What follows is a table of ionisation energy, minimum direct gap and electron affinity for 10 single layers, computed with the unnamed plane-wave code at the HSE06 level. The calculations start from crystal structures that had previously been relaxed with rVV10.

| crystal | ionisation energy (eV) | minimum direct gap (eV) | electron affinity (eV) |
|---|---|---|---|
| PdPtTe4O10 | 5.11 | 1.58 | 3.526 |
| PbBr2 | 7.75 | 4.08 | 4.003 |
| HfTiGe2Te8 | 5.14 | 1.22 | 3.990 |
| BN | 6.62 | 6.06 | 0.958 |
| In2SiS3 | 5.50 | 3.02 | 2.491 |
| GeSnBi4S8 | 6.40 | 1.44 | 5.205 |
| Sc2Ge2Se5 | 6.38 | 1.46 | 4.965 |
| SnO | 5.98 | 3.70 | 2.579 |
| Sc2TeSe2 | 6.25 | 2.35 | 4.398 |
| GeSnSb4Se8 | 5.65 | 1.07 | 4.846 |

A larger electron affinity mostly goes together with a smaller minimum direct gap in this set, with some exceptions. An example that runs the other way is PbBr2, whose electron affinity of 4.003 eV is larger than the 3.526 eV of PdPtTe4O10, while its minimum direct gap, 4.08 eV, is larger than the 1.58 eV found for PdPtTe4O10.

The minimum direct gap is largest for BN, with 6.06 eV, and smallest for GeSnSb4Se8, with 1.07 eV. Taken together, the 4 crystals in the table that contain germanium reach a mean minimum direct gap of 1.30 eV, while the others average 3.46 eV. A close match in electron affinity does not imply a close match in minimum direct gap, as the comparison of PbBr2 and HfTiGe2Te8 shows: their electron affinities are 4.003 eV and 3.990 eV, their minimum direct gaps 4.08 eV and 1.22 eV.